This table gives calculated values of the density, formation energy and band gap for 12 crystals that contain sulfur, obtained with HSE06 in VASP. No calculation is involved in the mean atomic mass, which follows from the composition given by the formula.

```
crystal	density (g/cm³)	formation energy (eV/atom)	band gap (eV)	mean atomic mass (u)
ZrS (NiAs type)	5.9	-1.73	0.000	62
HfS2 (Pca2_1)	6.9	-1.59	1.954	81
YInS2 (R3m)	4.3	-1.54	1.576	67
MgS (P4_2/mnm)	2.0	-1.53	4.512	28
Mg3ZnS4 (P-43m)	2.5	-1.39	4.095	33
Mg2TeS (Cm)	3.1	-1.24	2.805	52
Be4CdSe3S2 (I-4m2)	4.2	-0.91	3.038	45
Cd4SeS3 (Cm)	4.9	-0.74	1.934	78
Zn2Hg2SeS3 (R3m)	6.2	-0.54	1.189	88
Pt4Se3S (P-1)	11.5	-0.52	1.046	131
GaAg2BiS4 (I-42m)	5.2	-0.37	1.295	78
CuAgSb2S4 (Pmn2_1)	5.0	-0.25	1.718	68
```

In most of the table, where the band gap is larger, the density is lower. The tendency does not hold for HfS2 and YInS2. The band gap of HfS2, 1.954 eV, is larger than that of YInS2, 1.576 eV, but its density, 6.9 g/cm³, is higher than the 4.3 g/cm³ of YInS2. Of the crystals in the table, 3 contain magnesium. Their mean band gap is 3.804 eV, against 1.528 eV for the remaining crystals. MgS has the largest band gap in the table (4.512 eV). The smallest band gap is found for ZrS (0.000 eV). Calculations of this kind do not show whether all of these crystals can be made. Some of them exist only on paper.